Calculated defect formation energy, outward shift of the neighbours and maximum shift of a host atom for point defects in crystals that contain palladium

The following table gives the defect formation energy, outward shift of the neighbours and maximum shift of a host atom for 10 point defects in crystals that contain palladium. These values come from r2SCAN calculations carried out in VASP 6.6.1.

| crystal | crystal structure | defect | defect formation energy (eV) | mean outward shift of neighbours (Å) | max. shift of a host atom (Å) |
|---|---|---|---|---|---|
| ZnPd6Pb | P4/mmm | Zn-on-Pd antisite (site 2 of 2), cell of 32 atoms | -0.831 | 0.0 | 0.1 |
| AlPd6BBi | P-6 | Pd vacancy (10-fold site), cell of 26 atoms | 1.360 | 0.3 | 0.3 |
| PdPt3Si3Ge | Pm | Si vacancy (next to 2 Pd, 4 Pt and 2 Si), cell of 31 atoms | 0.892 | 0.0 | 0.1 |
| ZrPd3 | Cu3Au type | Zr vacancy, cell of 31 atoms | -0.540 | 0.0 | 0.0 |
| PdRuSi4 | R-3m | Si vacancy (4-fold site), cell of 23 atoms | 0.876 | 0.0 | 0.5 |
| Ga7Pd3 | Im-3m | Ga-on-Pd antisite, cell of 40 atoms | 0.374 | 0.1 | 0.2 |
| PdPb2 | I4/mcm | Pd vacancy, cell of 23 atoms | -0.012 | 0.0 | 0.0 |
| PdSnS | Pca2_1 | S-on-Pd antisite, cell of 24 atoms | 1.202 | 0.2 | 0.2 |
| CaPdPb | P-62m | Ca-on-Pd antisite (next to 6 Ca and 3 Pb), cell of 27 atoms | 1.910 | 0.2 | 0.5 |
| PdTe | NiAs type | Pd vacancy, cell of 31 atoms | -0.280 | 0.0 | 0.1 |

Where the outward shift of the neighbours is larger, the defect formation energy is usually higher too. The trend does not hold for the Ga-on-Pd antisite in Ga7Pd3 and the Si vacancy in PdPt3Si3Ge. Although the outward shift of the neighbours of the Ga-on-Pd antisite in Ga7Pd3 is larger (0.1 Å compared with 0.0 Å), its defect formation energy is lower, at 0.374 eV against 0.892 eV. Each defect is neutral, and its energy refers to exchange of atoms with the pure elements.